# Calculated mean nearest-neighbour distance and density of states near the Fermi level of crystals that contain hafnium

Below are 18 crystals that contain hafnium with their mean nearest-neighbour distance and density of states near the Fermi level, calculated with WC using Quantum ESPRESSO. Mean atomic masses were taken from the formulas rather than calculated.

```
crystal        structure  mean nearest-neighbour distance (Å)  DOS within 0.2 eV of the Fermi level (states/eV per atom)  mean atomic mass (u)
LuHf             WC type                               3.1965                                                        1.2                 176.7
ZrHf             WC type                               3.1305                                                        0.9                 134.9
MgHf             WC type                               3.0107                                                        0.7                 101.4
Hf2Zn             I4/mmm                               2.8736                                                        0.7                 140.8
HfTe2          CdI2 type                               2.8681                                                        0.3                 144.6
HfV              WC type                               2.8310                                                        1.3                 114.7
HfZn2        cubic Laves                               2.7032                                                        1.2                 103.1
HfTiSi            P4/nmm                               2.6749                                                        0.8                  84.8
HfCoSi      half-Heusler                               2.4858                                                        1.7                  88.5
ZrHfRu4Si4        P4/mmm                               2.4825                                                        0.4                  78.6
HfTaRu4Si4        P4/mmm                               2.4570                                                        0.6                  87.6
HfCo2Si2          I4/mmm                               2.3441                                                        0.5                  70.5
Y3HfN4              Cmmm                               2.3311                                                        0.1                  62.7
Hf3TaC4            Pm-3m                               2.2851                                                        0.2                  95.6
HfN            rock salt                               2.2533                                                        0.3                  96.2
HfTiCN            P4/mmm                               2.2036                                                        0.3                  63.1
HfNbMo2C2           P3m1                               2.1512                                                        0.4                  81.2
HfTiB4            P6/mmm                               1.9944                                                        0.1                  44.9
```

By mean nearest-neighbour distance, LuHf comes out on top with 3.1965 Å and HfTiB4 at the bottom with 1.9944 Å. There is a clear tendency here. Where the mean nearest-neighbour distance is larger, the mean atomic mass is usually higher too. ZrHfRu4Si4 and HfN go against this. ZrHfRu4Si4 has the larger mean nearest-neighbour distance (2.4825 Å against 2.2533 Å), yet its mean atomic mass is lower (78.6 u against 96.2 u).